Below are 6 crystals that contain zinc. Their net spin moment per atom and formation energy come from calculations with PBE+U, run in VASP.

| crystal | structure | net moment per atom (μB) | formation energy (eV/atom) |
|---|---|---|---|
| Gd2ZnP3 | Pnma | 0.000 | −0.99 |
| K3Mn2ZnF9 | P4/mmm | 0.000 | −2.96 |
| Ta2Zn2NiO8 | C2/c | 0.154 | −2.54 |
| ZnFeCuF6 | P4_2nm | 0.556 | −2.33 |
| Eu2Zn5Al | Cmcm | 1.829 | −0.23 |
| Gd6Zn4Pd13 | Im-3m | 1.882 | −0.80 |

Compare the columns for formation energy and net spin moment per atom. Where the formation energy is higher, the net spin moment per atom is mostly larger too. Not every pair fits. Compare Gd2ZnP3 (formation energy −0.99 eV/atom, net spin moment per atom 0.000 μB) with Ta2Zn2NiO8 (formation energy −2.54 eV/atom, net spin moment per atom 0.154 μB). The formation energy is higher for Gd2ZnP3, and yet the net spin moment per atom is smaller.